**Table: formation energy, elastic constant C12 and effective hole mass of crystals of space group Fm-3m**

We look at 9 crystals of space group Fm-3m. Their formation energy, elastic constant C12 and effective hole mass were calculated with PBE. The code was VASP.

<table>
<tr><th>crystal</th><th>formation energy (eV/atom)</th><th>C12 (GPa)</th><th>hole mass (mₑ)</th></tr>
<tr><td>Rb2KScH6</td><td>-0.27</td><td>8.3</td><td>1.6</td></tr>
<tr><td>Cs2KScH6</td><td>-0.29</td><td>8.9</td><td>1.2</td></tr>
<tr><td>Ba2TiPbO6</td><td>-2.38</td><td>78.2</td><td>1.2</td></tr>
<tr><td>Ba2BiSbO6</td><td>-2.03</td><td>63.3</td><td>0.7</td></tr>
<tr><td>Cs2AgAsCl6</td><td>-1.24</td><td>20.4</td><td>0.4</td></tr>
<tr><td>Cs2AgSbBr6</td><td>-1.18</td><td>15.6</td><td>0.4</td></tr>
<tr><td>Ba2TaBiO6</td><td>-2.53</td><td>65.2</td><td>0.4</td></tr>
<tr><td>Li3Sb</td><td>-0.64</td><td>26.0</td><td>0.3</td></tr>
<tr><td>Sr6BiAsN2</td><td>-0.87</td><td>17.9</td><td>0.1</td></tr>
</table>

Ba2TiPbO6 has the highest elastic constant C12, at 78.2 GPa. Rb2KScH6 has the lowest, at 8.3 GPa. Crystals with a higher formation energy mostly have a lower elastic constant C12.

The tendency does not hold for Li3Sb and Cs2AgSbBr6. The formation energy is -0.64 eV/atom for Li3Sb and -1.18 eV/atom for Cs2AgSbBr6. The elastic constant C12 is 26.0 GPa for Li3Sb and 15.6 GPa for Cs2AgSbBr6, so higher for Li3Sb. For the 3 crystals that contain barium, the mean elastic constant C12 comes to 68.9 GPa. For all other crystals, it comes to 16.2 GPa.